# Computed birefringence, electronic permittivity and effective electron mass of crystals of four elements

We calculated birefringence, electronic permittivity and effective electron mass for 8 crystals of four elements with AM05 in VASP 6.6.1, and the results are collected in the table below. All structures used here come from an earlier relaxation with r2SCAN. Whether all of these crystals can be made is not something these calculations reveal, and some of them have only been described on paper.

| crystal | structure | birefringence, extraordinary less ordinary index | electronic relative permittivity | electron mass (mₑ) |
|---|---|---|---|---|
| La2YAl3O9 | P-3m1 | 0.00 | 4.78 | 0.51 |
| BeAl2SiN4 | I-42m | 0.00 | 4.59 | 0.37 |
| RbKNb2O6 | R3m | -0.14 | 5.31 | 0.92 |
| La2CdSiO6 | R-3 | -0.07 | 4.89 | 0.65 |
| Hf2SiSnO8 | I-4m2 | 0.11 | 4.26 | 0.55 |
| ScAlSb2O6 | R3m | -0.11 | 4.87 | 0.53 |
| KLiNb2O6 | R3m | -0.15 | 5.16 | 0.83 |
| CsKNb2O6 | R3m | -0.18 | 5.01 | 1.46 |

In most cases a higher birefringence goes along with a lower electronic permittivity. RbKNb2O6 and CsKNb2O6 are a case where it does not hold. RbKNb2O6 has -0.14 for birefringence and CsKNb2O6 has -0.18, yet the electronic permittivity of RbKNb2O6 is higher, at 5.31 against 5.01. RbKNb2O6 comes out on top for electronic permittivity with 5.31, while Hf2SiSnO8 sits at the bottom with 4.26.